# Results for crystals of three elements: degree of spin polarisation near the Fermi level, net spin moment per atom and density of states near the Fermi level

In the table below are the degree of spin polarisation near the Fermi level, net spin moment per atom and density of states near the Fermi level of 11 crystals of three elements. These values were not taken from elsewhere but calculated by us with RPBE in GPAW. Structural relaxation had already been carried out with PBE before these values were calculated. No calculation stands behind the mean atomic mass, which we obtained from the formula of each crystal.

```
crystal	structure	degree of spin polarisation (%)	net moment per atom (μB)	mean atomic mass (u)	DOS within 0.2 eV of the Fermi level (states/eV per atom)
CrMoTe6	Fm-3m	14	0.26	114.19	1.29
CoCu2Pt	Cmmm	70	0.52	95.28	1.06
CdCoO2	P4/mmm	98	0.75	50.84	0.91
MnFeNi2	Pmmm	48	1.88	57.04	0.83
VCo2Si	Heusler	75	0.74	49.22	0.80
Ga2Co3Ag3	Pmmm	47	0.52	79.98	0.76
Fe2Co3Ni3	P-4m2	58	1.52	58.07	0.76
Mn3AlC	Pm-3m	42	0.79	40.76	0.74
Fe2BSb	P2_1	40	0.92	61.06	0.64
Ti5TaC4	P3m1	19	0.07	46.83	0.50
TiVO4	Cmmm	100	0.17	27.13	0.49
```

We see no clear relation between the density of states near the Fermi level and the net spin moment per atom in this table. Of all the entries, MnFeNi2 shows the largest net spin moment per atom, namely 1.88 μB, and Ti5TaC4 the smallest, namely 0.07 μB.